# Band gap, ionisation energy, mean nearest-neighbour distance and electron affinity of films that contain thorium

Below are the band gap, ionisation energy, mean nearest-neighbour distance and electron affinity of 8 films that contain thorium. The values come from PBEsol calculations done in the unnamed plane-wave code, not from measurement.

| crystal | crystal structure | film | band gap (eV) | ionisation energy (eV) | mean nearest-neighbour distance (Å) | electron affinity (eV) |
|---|---|---|---|---|---|---|
| ThCl4(110) | I4_1/amd | 9.0 Å | 3.740 | 8.163 | 2.670 | 4.4 |
| ThS2(001) | Pnma | 8.6 Å | 2.837 | 6.715 | 2.759 | 3.9 |
| Th5Si5S4O16(110) | – | 13 Å, S at the surface | 2.083 | 5.951 | 1.829 | 3.9 |
| ThTi2O6(010) | C2/m | 7.6 Å | 3.095 | 6.427 | 1.883 | 3.3 |
| ThHfSi2O8(100) | I-4m2 | 3.4 Å | 3.722 | 6.991 | 1.722 | 3.3 |
| ThSiO4(110) | I4_1/amd | 5.0 Å | 3.875 | 6.869 | 1.757 | 3.0 |
| ThGeO4(001) | I4_1/a | 5.7 Å | 3.699 | 6.643 | 1.863 | 2.9 |
| ThSO(100) | P4/nmm | 7.9 Å | 2.128 | 4.990 | 2.462 | 2.9 |

At the top of the range in band gap sits ThSiO4(110) with 3.875 eV, and at the bottom Th5Si5S4O16(110) with 2.083 eV. In most cases, the crystal with the higher ionisation energy also has the larger band gap. Against the tendency, the band gap of ThCl4(110) is smaller than that of ThSiO4(110) (3.740 eV against 3.875 eV), even though ThCl4(110) has the higher ionisation energy (8.163 eV against 6.869 eV).